Density and mean nearest-neighbour distance of crystals of space group Cm

For 18 crystals of space group Cm, the density and mean nearest-neighbour distance were calculated with AM05 using SIESTA, and the results are collected in the table below. The mean atomic mass needs no calculation, since it follows from the formula alone.

| crystal | density (g/cm³) | mean atomic mass (u) | mean nearest-neighbour distance (Å) |
|---|---|---|---|
| AlB6P3N4 | 3.3 | 17.2 | 1.7101 |
| AlB6As3N4 | 4.7 | 26.6 | 1.7459 |
| AlB6Sb3N4 | 5.0 | 36.7 | 1.8189 |
| SiGe3Sn2N8 | 6.4 | 42.5 | 1.9602 |
| MgZn4HgO6 | 6.3 | 48.5 | 1.9923 |
| B4SbAs3 | 5.4 | 48.7 | 2.0964 |
| Zr2TaNbN4 | 9.6 | 64.0 | 2.2057 |
| TaNb2P2C | 8.6 | 73.5 | 2.3331 |
| InBSb2 | 7.1 | 92.3 | 2.3447 |
| Ga5AsP4 | 4.3 | 54.7 | 2.3782 |
| MnHgS2 | 5.8 | 79.9 | 2.4007 |
| Ti3Mo3Si5 | 5.8 | 52.0 | 2.4392 |
| Mg3Hg3SeS5 | 5.0 | 76.2 | 2.5018 |
| W4Si5Ge3 | 10.8 | 91.1 | 2.6081 |
| GaIn5Sb3As3 | 5.5 | 102.8 | 2.6569 |
| AlGa2Sb3 | 5.0 | 88.6 | 2.6681 |
| GaIn5Sb5As | 5.5 | 110.6 | 2.7418 |
| Bi3As | 9.2 | 175.5 | 2.9068 |

If the crystals are compared in pairs, the one with the higher mean atomic mass usually also has the larger mean nearest-neighbour distance. The trend does not hold everywhere. Compare InBSb2 and Mg3Hg3SeS5, with a mean atomic mass of 92.3 u and 76.2 u respectively. Although InBSb2 has the higher mean atomic mass, its mean nearest-neighbour distance of 2.3447 Å is smaller than the 2.5018 Å found for Mg3Hg3SeS5. TaNb2P2C and Ti3Mo3Si5 also go against the trend. The mean atomic mass of TaNb2P2C is higher than that of Ti3Mo3Si5 (73.5 u and 52.0 u respectively), but the mean nearest-neighbour distance of TaNb2P2C, at 2.3331 Å, is smaller than the 2.4392 Å found for Ti3Mo3Si5. The mean nearest-neighbour distance ranges from 1.7101 Å for AlB6P3N4 to 2.9068 Å for Bi3As. The mean nearest-neighbour distance increases steadily along the series AlB6P3N4 1.7101 Å, AlB6As3N4 1.7459 Å, AlB6Sb3N4 1.8189 Å, in which a single element is replaced by the next one down its group.